The volume per atom and formation energy in this table belong to 12 crystals that contain thallium and result from calculations with PBE in VASP. The formula alone fixes the mean atomic mass, so this column does not come from the calculations.

| crystal | structure | volume per atom (Å³) | formation energy (eV/atom) | mean atomic mass (u) |
|---|---|---|---|---|
| LuTl3 | Cu3Au type | 26.89 | -0.11 | 197.0 |
| Tl2NiAuBi2 | Pna2_1 | 26.44 | 0.02 | 180.4 |
| ErTlTeSe | R3m | 32.09 | -1.18 | 144.6 |
| Ho2Mn4Tl5 | P2_1/m | 22.47 | 0.22 | 142.9 |
| In3Tl4Co3 | Im-3m | 22.12 | 0.23 | 133.9 |
| ZrCrTl | P6_3/mmc | 20.26 | 0.23 | 115.9 |
| Na4Tl3Ag | P-4m2 | 26.35 | -0.10 | 101.6 |
| InTl2SbS4 | P-42c | 30.22 | -0.23 | 96.7 |
| Cs2TlBiCl6 | Fm-3m | 38.80 | -1.48 | 89.2 |
| Na4Tl2SeC | R-3m | 25.65 | 0.19 | 74.0 |
| ScZnTlC2 | P-4m2 | 17.38 | 0.68 | 67.7 |
| AlTlH4 | I4/mcm | 12.15 | 0.12 | 39.2 |

Of all entries, ScZnTlC2 shows the highest formation energy (0.68 eV/atom) and Cs2TlBiCl6 the lowest (-1.48 eV/atom). Sort the table by formation energy, and the volume per atom mostly decreases along it. In3Tl4Co3 does not fit this tendency: its formation energy is higher than that of AlTlH4 (0.23 eV/atom against 0.12 eV/atom), yet its volume per atom is larger, 22.12 Å³ against 12.15 Å³.